# Computed Drude plasma energy and volume per atom of selected crystals that contain lanthanum

This table gives calculated values of the Drude plasma energy and volume per atom for 9 crystals that contain lanthanum. All calculations were carried out with PBE in VASP.

```
crystal    structure  Drude plasma energy (eV)  volume per atom (Å³)
LaS        rock salt                      5.68                 25.39
LaTl3     Cu3Au type                      5.39                 29.45
LaPt2B2C      I4/mmm                      4.74                 13.62
LaZn2Al2       P-3m1                      4.40                 22.88
LaRu2Si2      I4/mmm                      4.12                 17.95
LaIrSi3         I4mm                      3.88                 18.28
CaLa          P4/mmm                      3.53                 39.35
LaFe2Ge2      I4/mmm                      3.16                 17.39
Ca3La     Cu3Au type                      2.66                 41.41
```

The volume per atom and the Drude plasma energy do not appear to be related in any clear way for these crystals.